**Computed formation energy, volume per atom and density: crystals that contain platinum**

For this exercise we took 15 crystals that contain platinum and calculated their formation energy, volume per atom and density with r2SCAN, using GPAW 26.7.0. The results are in the table. The mean atomic mass depended only on the formula, so it was not part of the calculated results.

| crystal | structure | formation energy (eV/atom) | mean atomic mass (u) | volume per atom (Å³) | density (g/cm³) |
|---|---|---|---|---|---|
| LaPt5 | P6/mmm | -0.820 | 185.7 | 18.763 | 16.436 |
| Hf2AlPt | Pmmm | -0.678 | 144.8 | 18.195 | 13.211 |
| ZrPt | CsCl type | -0.976 | 143.2 | 18.661 | 12.738 |
| Pt2SiSn | Pmn2_1 | -0.583 | 134.2 | 17.331 | 12.862 |
| Cs2Pt3Se4 | Fmmm | -0.846 | 129.7 | 29.820 | 7.220 |
| Pd5Pt3Mo4 | C2 | -0.211 | 125.1 | 15.002 | 13.847 |
| Ga3Pt2 | P-3m1 | -0.665 | 119.9 | 16.377 | 12.154 |
| ZrPtSi | half-Heusler | -1.138 | 104.8 | 18.989 | 9.164 |
| Pd2Pt2Si3Ge | Pm | -0.555 | 95.0 | 15.365 | 10.266 |
| CoNi2Pt3Si3 | I-4m2 | -0.132 | 94.0 | 14.493 | 10.768 |
| ZrPtRuSi2 | I-4m2 | -0.906 | 88.7 | 15.625 | 9.427 |
| Rb2PtSi2 | P-3m1 | -0.091 | 84.4 | 40.807 | 3.436 |
| Al2Pt | I4/mcm | -0.696 | 83.0 | 16.138 | 8.542 |
| Fe2Ni9Pt | Cmmm | -0.094 | 69.6 | 11.256 | 10.265 |
| Al6CoPtRu4 | P4/mmm | -0.759 | 68.3 | 13.209 | 8.592 |

The density was highest for LaPt5 at 16.436 g/cm³ and lowest for Rb2PtSi2 at 3.436 g/cm³. As a rule, a higher density went along with a higher mean atomic mass in this table. The rule was a tendency, and it had exceptions. Not all crystals followed this. Compared with Cs2Pt3Se4, CoNi2Pt3Si3 had a higher density, 10.768 g/cm³ against 7.220 g/cm³, and still a lower mean atomic mass, 94.0 u against 129.7 u. Although the atoms of Cs2Pt3Se4 were heavier, it was the less dense of the two. The reason was that they took up more room: 29.820 Å³ per atom against 14.493 Å³ for CoNi2Pt3Si3. Density is the mean atomic mass divided by the volume per atom, so the larger volume more than made up for the extra mass.